I run PET-OMat-S calculations in UPET 0.3.1 for 10 crystals that contain arsenic, and the table shows the resulting Debye temperature, shear modulus and volume per atom.

```
crystal            structure  elastic Debye temperature (K)  shear modulus (GPa)  volume per atom (Å³)
NaAs                  P4/mmm                          322.5                 28.3                20.548
Al4SbAs3               P-43m                          348.5                 35.8                25.150
Al3Ga2In3As6P2            Pm                          314.0                 34.4                24.957
In12BiSb2As3P6            P1                          230.6                 24.2                29.893
Ga3As2P                I-4m2                          340.4                 40.5                22.797
MnCoAs          half-Heusler                          366.8                 52.4                13.983
Al4SbAs3                P3m1                          341.9                 34.4                25.133
CdPbAsP                   Cc                          194.6                 19.5                29.485
AlGa2AsN2                 Pm                          417.2                 47.3                15.631
TmNiAs          half-Heusler                          331.4                 63.8                18.305
```

Crystals with a higher shear modulus mostly have a smaller volume per atom, though not without exception. Compare Al4SbAs3 (P-43m) with NaAs. The shear modulus is 35.8 GPa for Al4SbAs3 (P-43m) and 28.3 GPa for NaAs. The volume per atom is 25.150 Å³ and 20.548 Å³. So Al4SbAs3 (P-43m) has the higher shear modulus and yet the larger volume per atom. The crystals that contain phosphorus (4 of them) have a mean shear modulus of 29.6 GPa, the others one of 43.7 GPa. Of all the crystals here, TmNiAs comes out with the highest shear modulus (63.8 GPa), while CdPbAsP has the lowest (19.5 GPa).